# Crystals of three elements, calculated Grüneisen parameter and entropy at 298 K

Calculations with PBE in VASP 6.6.1 gave the Grüneisen parameter and entropy at 298 K of 17 crystals of three elements, which are listed here. Unlike the other columns, the mean atomic mass follows directly from the formula.

```
crystal	Grüneisen parameter at 300 K	entropy at 298 K (J/(K·mol of atoms))	mean atomic mass (u)
Al2RhIr (P4/mmm)	2.07	27.1	87
Al4Sb3P (P-43m)	0.59	30.5	63
InCuO2 (R-3m)	0.78	24.8	53
Al2SbP (P-4m2)	0.59	27.5	52
CsCaF3 (cubic perovskite)	1.32	34.3	46
Al4SbP3 (P-43m)	0.58	24.4	40
Ti2TaB6 (R-3m)	1.42	11.2	38
CsCaH3 (cubic perovskite)	0.95	21.7	35
KNa3Cl4 (Pm-3m)	1.98	40.8	31
AlCuO2 (R-3m)	1.20	16.8	31
Ti2NbB6 (R-3m)	1.40	10.6	28
LiScAl6 (Fm-3m)	1.64	25.0	27
TiNbH4 (P4/mmm)	1.17	10.5	24
AlB2P3 (Imm2)	0.66	14.2	24
KNa3F4 (Pm-3m)	2.05	32.3	23
Al3BN4 (P-43m)	0.98	9.1	18
AlBN2 (P-4m2)	1.08	7.6	16
```

Of the crystals listed, Al2RhIr has the largest Grüneisen parameter (2.07) and Al4SbP3 the smallest Grüneisen parameter (0.58). No consistent relation between the entropy at 298 K and the Grüneisen parameter is apparent here. Al2RhIr and Al2SbP match closely in entropy at 298 K (27.1 J/(K·mol of atoms), 27.5 J/(K·mol of atoms)) but not in Grüneisen parameter (2.07, 0.59).